Elastic constant C11 and minimum optical phonon frequency across a set of crystals of three elements

The table below lists the elastic constant C11 and minimum optical phonon frequency of 10 crystals of three elements, all calculated with PET-OMat-S+D3(BJ) in UPET 0.3.1.

<table>
<tr><th>crystal</th><th>structure</th><th>C11 (GPa)</th><th>min. optical phonon at Γ (cm⁻¹)</th></tr>
<tr><td>ZnCd6S7</td><td>I-4m2</td><td>90</td><td>33.0</td></tr>
<tr><td>Pt2SnS6</td><td>P-3m1</td><td>176</td><td>34.2</td></tr>
<tr><td>CsZnP</td><td>P-6m2</td><td>93</td><td>60.4</td></tr>
<tr><td>SiSnC2</td><td>P6_3mc</td><td>332</td><td>85.5</td></tr>
<tr><td>ZrSn3Se8</td><td>P-3m1</td><td>99</td><td>42.0</td></tr>
<tr><td>HfSn2S6</td><td>R-3</td><td>123</td><td>38.8</td></tr>
<tr><td>Al3Ga5Se8</td><td>P3m1</td><td>92</td><td>12.8</td></tr>
<tr><td>HfSiC2</td><td>R3m</td><td>284</td><td>121.9</td></tr>
<tr><td>ZrPtSi</td><td>half-Heusler</td><td>234</td><td>217.4</td></tr>
<tr><td>GaAlN2</td><td>P3m1</td><td>367</td><td>182.4</td></tr>
</table>

Among all entries, the highest elastic constant C11 is found for GaAlN2 and the lowest elastic constant C11 for ZnCd6S7, with values of 367 GPa and 90 GPa respectively. In these crystals, a higher minimum optical phonon frequency generally goes along with a higher elastic constant C11. A counterexample is provided by CsZnP, whose minimum optical phonon frequency of 60.4 cm⁻¹ is higher than the 34.2 cm⁻¹ of Pt2SnS6, while its elastic constant C11 of 93 GPa is lower than that of Pt2SnS6, which is 176 GPa. For the 3 crystals that contain silicon, the elastic constant C11 averages 283 GPa. The remaining entries average 149 GPa.